Volume per atom and net spin moment per atom of 17 crystals of three elements, from PBE+U calculations in VASP. Mean atomic mass comes from the formula alone.

| crystal | volume per atom (Å³) | mean atomic mass (u) | net moment per atom (μB) |
|---|---|---|---|
| Li5MnF8 (Cmmm) | 10.5 | 17 | 0.29 |
| Na2V6O13 (C2/m) | 11.8 | 27 | 0.29 |
| NaFe3F10 (I-42m) | 10.7 | 27 | 0.00 |
| KVF4 (Pmmn) | 15.5 | 28 | 0.00 |
| Co2SiO5 (Cmc2_1) | 11.4 | 28 | 0.00 |
| LiNi3F7 (C2/c) | 11.6 | 29 | 0.00 |
| Al2Fe3O6 (Pnnm) | 11.9 | 29 | 0.00 |
| YV2O6 (C2) | 11.7 | 32 | 0.11 |
| FeSb2F12 (I-42d) | 16.7 | 35 | 0.27 |
| CdFe2O4 (I4_1/amd) | 12.3 | 41 | 0.00 |
| GdPd4B4 (P4_2/nmc) | 12.5 | 70 | 0.80 |
| Eu3Ga2P4 (C2/c) | 24.6 | 80 | 2.33 |
| Gd2Ga10Pd (I4/mmm) | 19.6 | 86 | 0.00 |
| Eu2Bi2O5 (P2_1/c) | 17.8 | 89 | 1.56 |
| EuFe6Sn6 (Cmcm) | 17.9 | 92 | 0.47 |
| Cs3Gd2Br9 (R-3c) | 41.0 | 102 | 1.00 |
| EuTlPd (Pnma) | 25.7 | 154 | 2.37 |

Volume per atom and mean atomic mass tend to rise together in this table. For KVF4 the volume per atom is larger than for YV2O6 (15.5 Å³, 11.7 Å³), but the mean atomic mass is lower (28 u, 32 u). A further exception: although the volume per atom of Na2V6O13 (11.8 Å³) is larger than that of Co2SiO5 (11.4 Å³), the mean atomic mass of Na2V6O13 (27 u) is lower than that of Co2SiO5 (28 u). Cs3Gd2Br9 tops the table in volume per atom with 41.0 Å³, and Li5MnF8 comes last with 10.5 Å³.